Here are 13 crystals that contain germanium. Their density and mean nearest-neighbour distance were calculated with r2SCAN in VASP. The mean atomic mass is not a computed result, it follows from the formula.

```
crystal             density (g/cm³)  mean nearest-neighbour distance (Å)  mean atomic mass (u)
ScInSiGeO7 (C2)                4.57                                1.758                 33.86
BeGeP2 (I-42d)                 3.41                                2.212                 35.90
Si3Ge2SnC2 (Amm2)              4.72                                2.074                 46.53
V2SiGe (Pmmm)                  6.25                                2.497                 50.65
SiGe7 (P-4m2)                  4.97                                2.436                 67.06
Co3PdGe4 (Pm)                  8.72                                2.349                 71.72
Cu2HgGeSeS3 (Cm)               5.77                                2.320                 71.93
CrGe2Se3 (Immm)                5.71                                2.713                 72.36
Mo4SiGe7 (Pm)                  8.20                                2.579                 76.69
InGe (zinc blende)             5.37                                2.660                 93.72
Hg2GeSnAs2P2 (C2)              6.58                                2.455                100.54
Pd2GePb (Pmn2_1)              10.91                                2.600                123.17
GaPt6SiGe (P-6)               16.38                                2.478                148.99
```

A larger mean nearest-neighbour distance usually goes with a higher mean atomic mass. One exception is CrGe2Se3. Its mean nearest-neighbour distance is larger than that of GaPt6SiGe (2.713 Å vs 2.478 Å), but its mean atomic mass is lower (72.36 u vs 148.99 u). The mean nearest-neighbour distance ranges from 1.758 Å for ScInSiGeO7 to 2.713 Å for CrGe2Se3. The mean nearest-neighbour distance of Mo4SiGe7 and Pd2GePb is nearly the same, 2.579 Å vs 2.600 Å, while the mean atomic mass is 76.69 u vs 123.17 u.

Calculations like these don't show whether all of these crystals can be made, and some exist only on paper.